# Films with (001) faces: ionisation energy, band gap, electron affinity and surface energy relative to the bulk and H2

The table covers 6 films with (001) faces. Its columns give the ionisation energy, band gap, electron affinity and surface energy relative to the bulk and H2, as calculated with PBE in GPAW.

| crystal | crystal structure | film | ionisation energy (eV) | band gap (eV) | electron affinity (eV) | surface energy against bulk and H2 (J/m²) |
|---|---|---|---|---|---|---|
| Si(001) | diamond | 9.5 Å, H-capped | 5.11 | 1.32 | 3.79 | 0.47 |
| Si3Ge(001) | C2/m | 13.4 Å, H-capped | 4.74 | 1.00 | 3.74 | 0.50 |
| Si2Ge(001) | C2/m | 13.5 Å, H-capped | 4.47 | 0.73 | 3.74 | 0.35 |
| Ge(001) | diamond | 13.0 Å, H-capped | 4.64 | 0.65 | 3.99 | 0.61 |
| Sn(001) | diamond | 11.6 Å, H-capped | 4.84 | 0.31 | 4.52 | 0.64 |
| SiGe2Sn(001) | C2/m | 21.3 Å, H-capped | 4.41 | 0.23 | 4.18 | 0.51 |

The table shows a tendency. The larger the electron affinity, the higher the surface energy relative to the bulk and H2, in most cases. Compare Si(001) and Si3Ge(001). The electron affinity is 3.79 eV for Si(001) and 3.74 eV for Si3Ge(001). The surface energy relative to the bulk and H2 is 0.47 J/m² for Si(001) and 0.50 J/m² for Si3Ge(001). So Si(001) has the larger electron affinity but the lower surface energy relative to the bulk and H2.